We calculated the densities of states near the Fermi level of 7 crystals that contain hydrogen with LDA (VWN), using FLEUR MaX-R8.1. The values are collected below. The geometries used here were relaxed with PBEsol in a separate step. Unlike the other columns, the mean atomic mass needs no calculation and follows from the formula.

```
crystal    structure  DOS within 0.2 eV of the Fermi level (states/eV per atom)  mean atomic mass (u)
TiH         P4_2/mmc                                                       0.59                  24.4
NiHS2           Cmcm                                                       0.32                  31.0
Cs2TiInH6      Fm-3m                                                       0.63                  43.5
ZrH         P4_2/mmc                                                       0.56                  46.1
HfH2          I4/mmm                                                       0.17                  60.2
AlGePbH         P3m1                                                       0.12                  77.0
Ag2PtH2         Immm                                                       0.17                  82.6
```

Crystals with a higher mean atomic mass mostly have a lower density of states near the Fermi level. Cs2TiInH6 goes against this tendency. Its mean atomic mass is higher than that of TiH (43.5 u against 24.4 u), yet its density of states near the Fermi level is higher (0.63 states/eV per atom against 0.59 states/eV per atom). The highest density of states near the Fermi level in the table belongs to Cs2TiInH6 (0.63 states/eV per atom), the lowest to AlGePbH (0.12 states/eV per atom).